Density and Young's modulus of crystals that contain iron

For this table we took 15 crystals that contain iron and ran PBEsol calculations in the unnamed code to get their density and Young's modulus. Unlike the other columns, the mean atomic mass needed no calculation, since the formula fixed it.

| crystal | density (g/cm³) | Young's modulus (GPa) | mean atomic mass (u) |
|---|---|---|---|
| FeSO4F (C2/c) | 3.36 | 90.71 | 24.4 |
| ScCrFeCoO6 (R3) | 5.27 | 225.94 | 30.8 |
| FeP2 (Pnnm) | 5.31 | 392.23 | 39.3 |
| InFeO3 (R32) | 6.34 | 165.68 | 43.7 |
| AlFe2Si (Heusler) | 6.48 | 341.60 | 41.7 |
| FeSb3 (Im-3) | 7.56 | 122.24 | 105.3 |
| Fe5B2 (C2/c) | 7.73 | 289.75 | 43.0 |
| MnFe (CsCl type) | 8.63 | 299.25 | 55.4 |
| Fe4Co3Rh (P4/mmm) | 9.05 | 238.78 | 62.9 |
| Fe2CoSn (F-43m) | 9.41 | 184.02 | 72.3 |
| VFeRu2 (Heusler) | 9.95 | 284.73 | 77.2 |
| VFeBi (half-Heusler) | 10.44 | 81.70 | 105.3 |
| TaAlFe2 (Heusler) | 10.63 | 369.49 | 79.9 |
| FeNi6Pt (Fm-3m) | 11.18 | 275.41 | 75.4 |
| Fe2Ni4Pt3 (C2/m) | 13.97 | 253.92 | 103.5 |

Between Young's modulus and mean atomic mass we found no clear relation in this table. When we split the table, the 3 crystals that contain oxygen averaged a Young's modulus of 160.78 GPa and the rest one of 261.09 GPa.

For Fe5B2 and VFeRu2 the Young's modulus was practically the same (289.75 GPa and 284.73 GPa), while the mean atomic mass was not, with 43.0 u for Fe5B2 and 77.2 u for VFeRu2. For Young's modulus, the range ran from 81.70 GPa for VFeBi up to 392.23 GPa for FeP2.